### Crystals that contain boron and their calculated band gaps

For 8 crystals that contain boron, the band gaps were computed at the vdW-DF-C09 level with SIESTA 5.4.2. The results are collected in the table. The crystal structures were relaxed beforehand with r2SCAN+rVV10. The column of mean atomic masses is taken from the formulas and does not stem from the calculations.

```
crystal  structure  mean atomic mass (u)  band gap (eV)
GaBN2        P-6m2                 27.14           1.33
GaBPN         Pmm2                 31.38           0.16
InBN2        P-6m2                 38.41           0.00
AlBN2        P-6m2                 16.45           2.35
ScBN2         Aem2                 20.95           0.00
AlBN2         Pmm2                 16.45           2.75
InBN2         Aem2                 38.41           0.97
InBPN         Pmm2                 42.65           0.00
```

Along AlBN2 (P-6m2) 2.35 eV, GaBN2 1.33 eV, InBN2 (P-6m2) 0.00 eV, where only one element changes down a group of the periodic table, the band gap decreases steadily. Where the band gap is larger, the mean atomic mass is, as a rule, lower. This tendency is not followed by InBN2 (Aem2) and ScBN2. Although InBN2 (Aem2) has the larger band gap (0.97 eV against 0.00 eV), its mean atomic mass is higher (38.41 u against 20.95 u). Averaged over the 3 crystals that contain indium, the band gap is 0.32 eV. For the other crystals the average is 1.32 eV.